Crystals of space group P-4m2: calculated band gaps

For 9 crystals of space group P-4m2, the band gaps were calculated with PBE. The program used was CP2K. The table below shows the results. All structures had first been relaxed with PBEsol. The properties were then calculated with another method. Unlike the other columns, the mean atomic mass is fixed by the formula and needs no calculation. Whether each of these crystals can be made is not something this kind of calculation can tell. Some of them exist only on paper.

```
crystal,mean atomic mass (u),band gap (eV)
Li4Hf2SiGeO10,36,4.9
Hf3TiO8,59,2.4
ZrTi2GeO8,32,1.8
CaZnO2,34,1.4
Al2AsP,40,1.3
Ti2Ni2SiGe,52,0.7
CsLiSnN2,57,0.6
La3Sc3Tl2C2,98,0.0
In2PN,69,0.0
```

Split the table in two groups. The 4 crystals that contain oxygen have a mean band gap of 2.6 eV, and all others have a mean of 0.5 eV. In general, the mean atomic mass is lower where the band gap is larger, although there are exceptions.

The tendency does not hold for Hf3TiO8 and Al2AsP. For Hf3TiO8, the band gap is 2.4 eV and the mean atomic mass is 59 u. For Al2AsP, they are 1.3 eV and 40 u. So Hf3TiO8 has the larger band gap but the higher mean atomic mass. The tendency also fails for Li4Hf2SiGeO10 and ZrTi2GeO8. Li4Hf2SiGeO10 has the larger band gap of the two (4.9 eV and 1.8 eV), yet the mean atomic mass of Li4Hf2SiGeO10, 36 u, is higher than the 32 u of ZrTi2GeO8.